## Crystals of space group Cc: minimum direct gaps

The following table gives calculated minimum direct gaps for 7 crystals of space group Cc. The calculations used PBE0@PBE and were carried out with GPAW 26.7.0. Structural relaxation was carried out separately, with r2SCAN, before the properties were computed. The mean atomic mass is determined by the formula and is therefore independent of the method used.

| crystal | minimum direct gap (eV) | mean atomic mass (u) |
|---|---|---|
| HfSnO4 | 6.4 | 60.20 |
| SnSiO4 | 5.9 | 35.13 |
| Na4SnO3 | 3.5 | 32.33 |
| AlAuSeS | 3.4 | 83.75 |
| Al3GaP4 | 2.9 | 34.32 |
| GaAl3As4 | 2.7 | 56.29 |
| Ga3As2P | 2.4 | 65.00 |

Within the table, the minimum direct gap is largest for HfSnO4, at 6.4 eV, and smallest for Ga3As2P, at 2.4 eV. No systematic connection between the minimum direct gap and the mean atomic mass is apparent in these data.